Each row of the table is one of 13 films that contain indium, and the columns give the surface energy, electron affinity and mean nearest-neighbour distance. All values come from calculations with PBEsol, run in Quantum ESPRESSO 7.5.

| crystal | crystal structure | film | surface energy (J/m²) | electron affinity (eV) | mean nearest-neighbour distance (Å) |
|---|---|---|---|---|---|
| In2S3(0001) | R-3c | 8.8 Å | 0.103 | 5.1 | 2.57 |
| InCuTe2(110) | I-42d | 8.7 Å | 0.370 | 4.0 | 2.58 |
| GaIn3P4(11-20) | R3m | 4.1 Å | 0.563 | 3.7 | 2.41 |
| InN(10-10) | wurtzite | 6.1 Å | 1.268 | 4.6 | 2.06 |
| Al3In2As3P2(11-20) | R3m | 8.1 Å | 0.694 | 4.2 | 2.42 |
| Sc3AlInN5(010) | Cm | 6.7 Å | 1.149 | 2.6 | 2.13 |
| InCuSe2(11-20) | P3m1 | 8.1 Å | 0.317 | 4.4 | 2.44 |
| Ga2In2SbAs3(010) | Cm | 8.4 Å | 0.453 | 3.9 | 2.53 |
| AlInO3(100) | C2/m | 6.3 Å | 0.463 | 4.2 | 1.85 |
| In2TeC(11-20) | R3m | 5.9 Å | 0.650 | 4.3 | 2.33 |
| Na3In2CoO6(010) | C2/m | 9.4 Å | 1.302 | 3.2 | 2.07 |
| Al2InSbAs2(100) | Imm2 | 6.3 Å | 0.662 | 4.9 | 2.52 |
| ScInO3(11-20) | R3c | 10.8 Å | 1.423 | 4.5 | 2.04 |

ScInO3(11-20) has the highest surface energy in this set, 1.423 J/m², while In2S3(0001) has the lowest, 0.103 J/m². In most cases, a crystal whose mean nearest-neighbour distance is larger has a surface energy that is lower, although there are exceptions.

Compare Al3In2As3P2(11-20) with AlInO3(100). Although Al3In2As3P2(11-20) has the larger mean nearest-neighbour distance (2.42 Å, against 1.85 Å for AlInO3(100)), its surface energy of 0.694 J/m² is higher than the 0.463 J/m² of AlInO3(100). Averaged over the 3 crystals that contain oxygen, the surface energy is 1.063 J/m². For the remaining crystals the mean is 0.623 J/m².